**Crystals of the CsCl type that contain ruthenium, computed volume per atom and density**

This table holds volume per atom and density for 13 crystals of the CsCl type that contain ruthenium, all calculated in SevenNet 0.13.0 at the SevenNet-l3i5 level.

| crystal | volume per atom (Å³) | density (g/cm³) |
|---|---|---|
| ZrRu | 17.67 | 9.0 |
| HfRu | 17.10 | 13.6 |
| ScRu | 16.61 | 7.3 |
| NbRu | 16.18 | 10.0 |
| TaRu | 16.07 | 14.6 |
| TiRu | 14.67 | 8.4 |
| RuRe | 14.39 | 16.6 |
| IrRu | 14.31 | 17.0 |
| GaRu | 13.98 | 10.1 |
| RuGe | 13.98 | 10.3 |
| AlRu | 13.57 | 7.8 |
| RuSi | 12.70 | 8.4 |
| CoRu | 11.95 | 11.1 |

Within these crystals, volume per atom says little about density. The relation used throughout: density = mean atomic mass / volume per atom, in u/Å³, converted to g/cm³ by a factor of 1.6605. No monotonic trend in volume per atom down the group: TiRu 14.67 Å³, ZrRu 17.67 Å³, HfRu 17.10 Å³.